Crystals of four elements: calculated volume per atom, formation energy and band gap

For 12 crystals of four elements, the volume per atom, formation energy and band gap were calculated with optB88-vdW in SIESTA. The values are collected in the following table.

```
crystal,structure,volume per atom (Å³),formation energy (eV/atom),band gap (eV)
TaSi4Ge2C3,R3m,14.755,0.1100,0.0
Ti2TaAl2W3,C2,16.235,-0.1299,0.0
TiNiGePb,Pmn2_1,18.851,-0.1782,0.0
LiLaZn4Ge4,P4mm,19.959,-0.2448,0.0
Cu2HgSnSe4,I-42m,26.169,-0.2519,0.0
Ni3PdPt2Si6,P4mm,13.628,-0.3820,0.0
ZrNbNi4Si4,Cmmm,13.559,-0.6198,0.0
Sc5InSbN5,P3m1,16.880,-1.5648,0.0
MgZn2CdO4,Pm,13.188,-1.9925,0.9
SrCaRu2O6,I-42m,12.042,-2.1867,0.0
Hf2TiGeO8,P2,12.804,-3.1380,3.0
La2ScAlO6,R-3,12.271,-3.7816,4.3
```

Among these crystals, Cu2HgSnSe4 has the largest volume per atom, at 26.169 Å³, and SrCaRu2O6 the smallest, at 12.042 Å³. The table shows a tendency for the volume per atom to be larger in crystals whose formation energy is higher. One counterexample is TaSi4Ge2C3, whose formation energy of 0.1100 eV/atom is higher than that of Cu2HgSnSe4 (-0.2519 eV/atom). Its volume per atom of 14.755 Å³ is nevertheless smaller than the 26.169 Å³ found for Cu2HgSnSe4. Ti2TaAl2W3 and LiLaZn4Ge4 form a further exception: the higher formation energy belongs to Ti2TaAl2W3 (-0.1299 eV/atom compared with -0.2448 eV/atom), yet its volume per atom is smaller (16.235 Å³ compared with 19.959 Å³).